### Crystals of space group P6_3/mmc that contain indium, calculated densities of states near the Fermi level

The following table contains calculated values of the densities of states near the Fermi level for 10 crystals of space group P6_3/mmc that contain indium. The calculations were carried out in VASP with r2SCAN. The geometries were taken from an earlier relaxation with PBEsol. The mean atomic mass is determined by the formula alone and does not come from the calculations.

\begin{tabular}{lrr}
\hline
crystal & mean atomic mass (u) & DOS within 0.2 eV of the Fermi level (states/eV per atom) \\
\hline
InAu2 & 169.6 & 0.233 \\
Ti2InC & 55.6 & 0.285 \\
In3Cu & 102.0 & 0.370 \\
Nb2InC & 78.2 & 0.421 \\
InC & 63.4 & 0.426 \\
LaInPd2 & 116.6 & 0.498 \\
SrIn3 & 108.0 & 0.545 \\
InNi3 & 72.7 & 0.845 \\
Y2In & 97.5 & 1.181 \\
Sc2In & 68.2 & 1.240 \\
\hline
\end{tabular}

Within this table, the density of states near the Fermi level gives no clear indication of the mean atomic mass. Sc2In is found to have the highest density of states near the Fermi level in the table (1.240 states/eV per atom), while InAu2 has the lowest (0.233 states/eV per atom).